**Crystals of two elements: elastic constant C44, Young's modulus, elastic constant C12 and volume per atom**

Calculated values of the elastic constant C44, Young's modulus, elastic constant C12 and volume per atom are reported here for 14 crystals of two elements. All calculations used PET-MAD-S 1.6+D3(BJ) as implemented in UPET 0.3.1.

```
crystal    structure  C44 (GPa)  Young's modulus (GPa)  C12 (GPa)  volume per atom (Å³)
TiO2            Pa-3      101.2                 307.17        171                  9.47
WS2         P6_3/mmc       18.1                 113.37         72                 17.96
BP              R-3m      135.9                 357.84         69                 11.53
SrF2        fluorite       35.9                  96.50         49                 16.06
SrO        rock salt       55.6                 150.50         46                 17.01
AlSb     zinc blende       35.0                  67.44         41                 29.11
Bi2Se3          R-3m       19.6                  48.43         21                 28.79
AuBr        P4_2/ncm        9.8                  21.19         21                 27.33
SrS        rock salt       27.7                  88.82         19                 27.21
MgCl2           R-3m        6.1                  35.79         18                 22.14
CaSe       rock salt       28.1                  87.10         18                 25.72
AuCl        P4_2/ncm        4.2                  11.44         17                 24.75
SrSe       rock salt       23.9                  77.11         14                 30.26
SrTe       rock salt       16.2                  57.14         11                 36.71
```

Crystals with a higher Young's modulus tend to have a higher elastic constant C44 as well. The tendency does not hold for WS2 compared with AlSb. Although the Young's modulus of WS2 is higher, 113.37 GPa as opposed to 67.44 GPa, its elastic constant C44 of 18.1 GPa is lower than the 35.0 GPa of AlSb. In terms of Young's modulus, BP (357.84 GPa) and AuCl (11.44 GPa) mark the two ends of the range. Along SrO 150.50 GPa, SrS 88.82 GPa, SrSe 77.11 GPa, SrTe 57.14 GPa, the Young's modulus declines consistently as the varying element descends its group.